This log entry collects the formation energy and band gap of 14 crystals that contain calcium, calculated at the PBE level in CP2K. For reference, the mean atomic mass is read off the formula rather than calculated.

```
crystal	structure	formation energy (eV/atom)	mean atomic mass (u)	band gap (eV)
Ca4Zr4S7O5	P1	-2.3244	41	2.03
CaHfSnPbO6	Pmm2	-2.3001	64	2.85
SrCaSn2O6	Fm-3m	-2.0000	46	0.93
Ca4MnS5	P-6m2	-1.7590	38	1.12
Ca6SnPbO2	Fm-3m	-1.5711	60	0.00
CaSeO4	I4_1/a	-1.4868	31	2.88
Ca3AsN	Pnma	-1.0875	42	0.88
CaRhSO2	P4/mmm	-1.0751	41	0.00
Ca4LiGaAs4	Cm	-0.9853	54	0.22
CaMgScGe2	Cmmm	-0.5647	51	0.00
BaCaZn2Ge2	P-6m2	-0.4852	76	0.00
Ba3CaH8	Pm-3m	-0.4575	38	0.51
Ca2Mg3Si	R-3m	-0.1454	30	0.00
CaPbH4	Pmn2_1	-0.0397	42	0.00
```

At the top of the range sits CaPbH4, with a formation energy of -0.0397 eV/atom. Ca4Zr4S7O5 is at the bottom with -2.3244 eV/atom. There is a general tendency for a higher formation energy to come with a smaller band gap. An exception is Ba3CaH8 against Ca6SnPbO2. Its formation energy is higher (-0.4575 eV/atom against -1.5711 eV/atom), yet its band gap is larger (0.51 eV against 0.00 eV). A further pair goes against the trend as well. Compared with SrCaSn2O6, CaSeO4 has the higher formation energy, -1.4868 eV/atom against -2.0000 eV/atom, but its band gap, at 2.88 eV, is larger than the 0.93 eV of SrCaSn2O6. Averaged over the 6 crystals that contain oxygen, the formation energy is -1.7929 eV/atom. The remaining crystals average -0.6905 eV/atom.